Using HSE06 in VASP, we computed the band gaps of 15 crystals that contain potassium. The table summarizes what came out. Structural relaxation was done separately, with r2SCAN, ahead of the calculations reported here. Unlike the other columns, the mean atomic mass needs no calculation, since the formula alone determines it.

```
crystal        structure  mean atomic mass (u)  band gap (eV)
KN2               I4/mmm                 22.37          0.000
KLaRu2O6            Imm2                 47.61          0.000
KAlRu2O6            Imm2                 36.42          0.000
KCuP            P6_3/mmc                 44.54          0.000
RbKInCuCl6         F-43m                 51.56          1.214
K3AuGe4             Pmmn                 75.60          1.287
KMgSb             P4/nmm                 61.72          1.875
K2SnBr6            Fm-3m                 75.15          2.239
KYMgH6              P3m1                 17.60          2.798
K2O         antifluorite                 31.40          3.167
K2NiCl4           P4/mmm                 39.81          3.449
KAs4IO6           P6/mmm                 46.81          3.576
KI             rock salt                 83.00          4.969
KAlO2           P4_12_12                 24.52          5.572
KAlSiO4             P6_3                 22.59          6.362
```

The band gap and the mean atomic mass of these crystals do not follow each other in any clear way. The 3 crystals that contain aluminium have a mean band gap of 3.978 eV. The others average 2.048 eV.